Densities of states near the Fermi level in crystals of space group P3m1

Using GPAW 26.7.0 and the LDA method, we computed the densities of states near the Fermi level for 14 crystals of space group P3m1, and the table gathers them in one place. The atomic positions and cell shapes come from an earlier relaxation with PBE+D3(BJ), a different method from the one used for the values themselves. Unlike the other columns, the mean atomic mass requires no calculation of the crystal. The formula alone fixes it.

```
crystal     mean atomic mass (u)  DOS within 0.2 eV of the Fermi level (states/eV per atom)
MoSnSe3S                      81                                                       0.23
Al2B2PN3                      19                                                       0.21
HfPtTeSe3                    123                                                       0.21
Na2Ga2Se3S                    57                                                       0.96
HfVSe3S                       83                                                       0.39
Sn2TeSeS2                     85                                                       0.24
NbWSeS3                       75                                                       0.46
ZrHf2TeS5                     82                                                       0.16
Ga2Ag2Se3S                    78                                                       0.52
PtTeSe                       134                                                       0.35
ZrHfSnTe6                    128                                                       0.37
ScTaTe2Se2                   107                                                       0.66
ScTaTe2S2                     91                                                       0.67
ScTaTe2O2                     86                                                       0.67
```

Knowing the density of states near the Fermi level of a crystal here tells us little about its mean atomic mass. On average, the density of states near the Fermi level is 0.67 states/eV per atom for the 3 crystals that contain tantalum and 0.37 states/eV per atom for the remaining ones.